## Computed formation energy, mean nearest-neighbour distance and density of states near the Fermi level for crystals that contain titanium

The following table gives the formation energy, mean nearest-neighbour distance and density of states near the Fermi level for 10 crystals that contain titanium. Every entry is the result of a PBEsol calculation performed with VASP.

```
crystal             formation energy (eV/atom)  mean nearest-neighbour distance (Å)  DOS within 0.2 eV of the Fermi level (states/eV per atom)
TiH2 (fluorite)                        -0.5933                                1.895                                                      0.564
TiTaN2 (P3m1)                          -1.1735                                1.964                                                      0.705
TiMoC (I-4m2)                          -0.4473                                2.033                                                      0.590
Ti3Ir3Si2Ge (P-6)                      -0.9408                                2.486                                                      0.712
TiWSi4 (Amm2)                          -0.3237                                2.554                                                      0.529
TiGe (rock salt)                       -0.5314                                2.566                                                      0.317
Zr2Ti2CoPt (C2/m)                      -0.5724                                2.672                                                      0.952
TiPd (Pmma)                            -0.5658                                2.704                                                      1.184
TiRh2W (P4/mmm)                        -0.4210                                2.709                                                      0.887
Ba2HfTiSe6 (P-3m1)                     -1.5625                                2.760                                                      0.290
```

No crystal in the table exceeds TiWSi4 in formation energy (-0.3237 eV/atom), and none falls below Ba2HfTiSe6 (-1.5625 eV/atom). Between density of states near the Fermi level and formation energy the table shows no evident connection.

These results do not tell us which of the crystals can be made in practice. Several of them exist only as calculated structures.